# Poisson's ratio, maximum zone-centre phonon frequency without LO shift, Young's modulus and Debye temperature of crystals that contain tellurium

The table lists Poisson's ratio, maximum zone-centre phonon frequency without LO shift, Young's modulus and Debye temperature for 14 crystals that contain tellurium, calculated with PET-OMAD-S in UPET 0.3.1.

| crystal | Poisson's ratio | max. phonon at Γ, no LO shift (cm⁻¹) | Young's modulus (GPa) | elastic Debye temperature (K) |
|---|---|---|---|---|
| AgInTe2 (R-3m) | 0.3364 | 124.32 | 54 | 184.2 |
| CdPb4Te2Se3 (Cm) | 0.2966 | 146.06 | 59 | 180.8 |
| MgTe (rock salt) | 0.2546 | 154.16 | 77 | 281.0 |
| CdHgTeSe (R3m) | 0.3773 | 154.63 | 33 | 140.9 |
| KNaHgTe2 (P-4m2) | 0.3860 | 159.93 | 16 | 112.6 |
| Hg5Te2Se3 (R3m) | 0.3774 | 170.72 | 33 | 131.6 |
| InAuTe2 (R3m) | 0.3828 | 177.00 | 33 | 134.8 |
| Ge8TeSe7 (C2/m) | 0.2769 | 177.79 | 82 | 274.6 |
| Sb4Te3Se3 (P-1) | 0.2806 | 178.64 | 42 | 173.2 |
| Cd2TeSe (I-42d) | 0.3650 | 181.40 | 37 | 162.7 |
| Mg6HgTe7 (R3m) | 0.3938 | 266.98 | 26 | 151.1 |
| Zn4TeSe2S (Amm2) | 0.3080 | 280.46 | 70 | 263.9 |
| Mg2TeSe (I-42d) | 0.3744 | 292.32 | 29 | 185.0 |
| Zn3Be2TeS4 (R3m) | 0.2858 | 612.48 | 96 | 373.5 |

Of all crystals here, Zn3Be2TeS4 has the highest Debye temperature and KNaHgTe2 the lowest. Crystals with a higher Debye temperature mostly have a higher Young's modulus as well. The trend fails for Mg2TeSe against Cd2TeSe. Debye temperature: 185.0 K and 162.7 K. Young's modulus: 29 GPa and 37 GPa. So Mg2TeSe has the higher Debye temperature, yet its Young's modulus is lower. Mg6HgTe7 is also an exception. Its Debye temperature is higher than that of Hg5Te2Se3 (151.1 K against 131.6 K), yet its Young's modulus is lower (26 GPa against 33 GPa). Mean Debye temperature: 134.1 K for the 4 crystals that contain mercury, 221.4 K for the rest.